This table holds calculated values of minimum direct gap and ionisation energy for 13 films that contain gallium. The calculations used rSCAN and were run in GPAW 26.7.0. All crystals entered the calculations in structures previously relaxed with PBEsol.

```
crystal           crystal structure                     film  minimum direct gap (eV)  ionisation energy (eV)
GaInN2(010)                       –  12 Å, In at the surface                    0.840                    5.36
GaP(110)                zinc blende                    5.8 Å                    1.051                    5.70
GaCuSe2(110)                  I-42d                    5.9 Å                    1.079                    5.55
GaInCu2O4(10-10)              P-3m1                    8.2 Å                    1.105                    5.10
GaAs(10-10)                wurtzite                   10.4 Å                    1.359                    5.22
AlGa2As3(100)                  Imm2                   10.1 Å                    1.554                    5.39
AlGaInP3(11-20)                P3m1                    7.9 Å                    1.862                    5.77
GaInS3(010)                      Cc                   13.3 Å                    1.922                    6.27
GaInP2(11-20)                   R3m                    8.0 Å                    1.971                    5.62
GaAlP2(100)                  Pmn2_1                    7.7 Å                    2.175                    6.05
Sc2GaInO6(10-10)              P-3m1                    5.8 Å                    2.217                    6.21
Ga2O3(0001)                    R-3c                    9.0 Å                    3.614                    7.41
AlGaO3(100)                    C2/m                    5.8 Å                    3.824                    7.27
```

- Crystals with a higher ionisation energy mostly have a larger minimum direct gap as well.
- An exception appears between GaP(110) (ionisation energy 5.70 eV, minimum direct gap 1.051 eV) and GaAs(10-10) (ionisation energy 5.22 eV, minimum direct gap 1.359 eV). The ionisation energy is higher for GaP(110), but its minimum direct gap is smaller.
- The ionisation energy spans from 5.10 eV for GaInCu2O4(10-10) to 7.41 eV for Ga2O3(0001).
- Crystals that contain oxygen (4 in the table) reach a mean ionisation energy of 6.50 eV, compared with 5.66 eV for the rest.